## Density of states near the Fermi level and work function of films with (010) faces

Below you will find 14 films with (010) faces, each with its density of states near the Fermi level and work function as calculated in GPAW with PBEsol.

```
crystal          crystal structure                     film  DOS within 0.2 eV of the Fermi level (states/eV per atom)  work function (eV)
CaSn(010)                     Cmcm                    5.7 Å                                                      0.444                2.55
MgIn2(010)                       –   9 Å, In at the surface                                                      0.518                4.00
Ni2PdPtSi4(010)                  –  12 Å, Pt at the surface                                                      0.480                4.75
Hf2TiMoC4(010)                C2/m                    6.3 Å                                                      0.404                3.76
AgPt2Ir(010)                     –   8 Å, Ag at the surface                                                      1.096                4.99
NbW2SiGe5(010)                  Cm                    4.7 Å                                                      0.632                4.51
HfTiSi2(010)                     –   8 Å, Hf at the surface                                                      0.704                3.62
Sc2Pt3Si2(010)                Pbam                    8.7 Å                                                      0.485                3.80
WMo2(010)                     Cmmm                   20.0 Å                                                      0.671                4.76
RuWP2(010)                  Pmn2_1                    5.8 Å                                                      0.533                4.71
Al2Cu2Sn(010)                    –   9 Å, Sn at the surface                                                      0.362                4.24
Ag2Te(010)                  P2_1/c                    8.8 Å                                                      0.098                4.73
TiAl4Co(010)                     –  10 Å, Al at the surface                                                      0.673                4.28
Cu2GeTe3(010)                    –  13 Å, Te at the surface                                                      0.180                4.60
```

If you sort the crystals by density of states near the Fermi level, the work function jumps around without any clear trend.